# Calculated elastic constant C33, band gap and maximum zone-centre phonon frequency without LO shift of crystals that contain scandium

The table lists the elastic constant C33, band gap and maximum zone-centre phonon frequency without LO shift of 10 crystals that contain scandium, calculated with PBE in CP2K. Calculations of this kind do not show whether all these crystals can be made. Some exist only on paper.

```json
[
  {"crystal": "ScInO3 (R3)", "C33 (GPa)": 166.2, "band gap (eV)": 2.792, "max. phonon at Γ, no LO shift (cm⁻¹)": 589.19},
  {"crystal": "LaScO3 (P-6m2)", "C33 (GPa)": 337.1, "band gap (eV)": 1.316, "max. phonon at Γ, no LO shift (cm⁻¹)": 633.16},
  {"crystal": "Ba3Sc2S6 (I4/mmm)", "C33 (GPa)": 82.0, "band gap (eV)": 1.159, "max. phonon at Γ, no LO shift (cm⁻¹)": 403.25},
  {"crystal": "YScN2 (P3m1)", "C33 (GPa)": 166.5, "band gap (eV)": 1.466, "max. phonon at Γ, no LO shift (cm⁻¹)": 524.98},
  {"crystal": "LaScIn2O6 (P-6m2)", "C33 (GPa)": 173.0, "band gap (eV)": 1.187, "max. phonon at Γ, no LO shift (cm⁻¹)": 598.18},
  {"crystal": "LaScB2O6 (R-3)", "C33 (GPa)": 148.5, "band gap (eV)": 4.617, "max. phonon at Γ, no LO shift (cm⁻¹)": 1199.22},
  {"crystal": "ScAuTe2 (R3m)", "C33 (GPa)": 7.9, "band gap (eV)": 0.000, "max. phonon at Γ, no LO shift (cm⁻¹)": 258.32},
  {"crystal": "RbScZnN2 (P-4m2)", "C33 (GPa)": 83.2, "band gap (eV)": 0.757, "max. phonon at Γ, no LO shift (cm⁻¹)": 465.07},
  {"crystal": "ScPS4 (I-4)", "C33 (GPa)": 13.2, "band gap (eV)": 1.464, "max. phonon at Γ, no LO shift (cm⁻¹)": 515.58},
  {"crystal": "RbScCdN2 (P-4m2)", "C33 (GPa)": 71.5, "band gap (eV)": 0.368, "max. phonon at Γ, no LO shift (cm⁻¹)": 500.42}
]
```

Band gap and maximum zone-centre phonon frequency without LO shift tend to rise together, with a larger band gap mostly paired with a higher maximum zone-centre phonon frequency without LO shift. One exception is ScInO3. Its band gap is larger than that of LaScO3, 2.792 eV against 1.316 eV, but its maximum zone-centre phonon frequency without LO shift is lower, 589.19 cm⁻¹ against 633.16 cm⁻¹. Ba3Sc2S6 is a further exception: its band gap is larger than that of RbScCdN2 (1.159 eV against 0.368 eV), yet its maximum zone-centre phonon frequency without LO shift is lower (403.25 cm⁻¹ against 500.42 cm⁻¹). Averaged over the 3 crystals that contain lanthanum, the maximum zone-centre phonon frequency without LO shift is 810.19 cm⁻¹, against 465.26 cm⁻¹ for the others. Of all entries, LaScB2O6 has the highest maximum zone-centre phonon frequency without LO shift (1199.22 cm⁻¹) and ScAuTe2 the lowest (258.32 cm⁻¹).